### Sheets that contain phosphorus: mean nearest-neighbour distance and minimum direct gap

Using PBE+D3(BJ) in Quantum ESPRESSO, I worked out the mean nearest-neighbour distance and minimum direct gap for 8 sheets that contain phosphorus, and these calculated values make up the table below.

<table>
<tr><th>crystal</th><th>form</th><th>mean nearest-neighbour distance (Å)</th><th>minimum direct gap (eV)</th></tr>
<tr><td>Be2PI</td><td>single layer</td><td>2.173</td><td>2.515</td></tr>
<tr><td>AlB3P2N2</td><td>2 layers</td><td>1.614</td><td>2.131</td></tr>
<tr><td>Al2PCl</td><td>2 layers</td><td>2.252</td><td>1.804</td></tr>
<tr><td>BP</td><td>single layer</td><td>1.850</td><td>0.895</td></tr>
<tr><td>Zn2PI</td><td>parallel, I over P</td><td>2.406</td><td>0.745</td></tr>
<tr><td>InCuP2Se6</td><td>single layer</td><td>2.314</td><td>0.597</td></tr>
<tr><td>Zn2PCl</td><td>single layer</td><td>2.336</td><td>0.185</td></tr>
<tr><td>Zn2PBr</td><td>turned 180°, Br over P</td><td>2.364</td><td>0.180</td></tr>
</table>

There is a general tendency for the mean nearest-neighbour distance to be smaller where the minimum direct gap is larger. Zn2PI and Zn2PCl are a case where the tendency fails, since Zn2PI has the larger minimum direct gap (0.745 eV compared with 0.185 eV) but a mean nearest-neighbour distance that is larger (2.406 Å compared with 2.336 Å).